## Calculated electronic permittivity, static permittivity and effective electron mass of crystals that contain magnesium

Listed below are 9 crystals that contain magnesium with their electronic permittivity, static permittivity and effective electron mass, all calculated with PBEsol using VASP 6.6.1.

```
crystal      structure  electronic relative permittivity  static relative permittivity  electron mass (mₑ)
Mg4Ta2O9         P-3c1                               3.8                          12.2                1.11
MgHfO3            P4mm                               3.9                          28.4                0.39
MgZnO2            C2/m                               4.1                          16.1                0.26
MgZn2O3          I-4m2                               4.2                           8.3                0.22
Mg4TeSe2S        I-42m                               4.9                           7.5                0.20
MgZnGe2O4           Pm                               5.0                          17.1                0.39
Mg3ZnS3O          Amm2                               5.4                          14.2                0.26
MgGa2Te2Se2         C2                               8.2                          11.1                0.17
LiMgSb          P6_3mc                              10.9                          18.4                0.29
```

MgHfO3 has the highest static permittivity in the set, 28.4, while Mg4TeSe2S has the lowest static permittivity, 7.5. Most crystals with a larger effective electron mass also show a higher static permittivity. Mg4Ta2O9 and LiMgSb are one exception to this tendency: Mg4Ta2O9 has the larger effective electron mass (1.11 mₑ against 0.29 mₑ), yet its static permittivity is lower (12.2 against 18.4).